### Crystals of four elements: effective electron mass and minimum direct gap

Using SIESTA with PBEsol, we computed the effective electron mass and minimum direct gap of 8 crystals of four elements. The table summarizes the results. Structural relaxation was done separately, with PBE. Mean atomic masses come from the chemical formulas, not from the calculations.

| crystal | structure | electron mass (mₑ) | mean atomic mass (u) | minimum direct gap (eV) |
|---|---|---|---|---|
| TiSnPb2O6 | Pmm2 | 0.6 | 67.7 | 1.660 |
| Y3Al3In2N8 | Pm | 0.2 | 43.1 | 1.351 |
| TaInSi2O8 | I-4m2 | 1.4 | 40.0 | 3.690 |
| SiGeSn2O8 | Immm | 0.2 | 38.8 | 0.833 |
| LaYAl2O6 | R32 | 1.3 | 37.8 | 4.532 |
| CaYGaO4 | I4mm | 0.6 | 37.5 | 4.096 |
| ZrTiZn2O6 | C2/m | 1.1 | 36.6 | 2.594 |
| YScAl2N4 | Pmm2 | 0.3 | 30.5 | 0.838 |

Broadly, a larger effective electron mass goes with a larger minimum direct gap in this set. ZrTiZn2O6 runs against this trend: its effective electron mass is larger than that of CaYGaO4 (1.1 mₑ against 0.6 mₑ), yet its minimum direct gap, at 2.594 eV, is smaller than the 4.096 eV of CaYGaO4. The largest minimum direct gap in the table belongs to LaYAl2O6 (4.532 eV), the smallest to SiGeSn2O8 (0.833 eV).

Not all of these crystals are necessarily possible to make, since some exist only on paper, and calculations of this kind cannot decide this.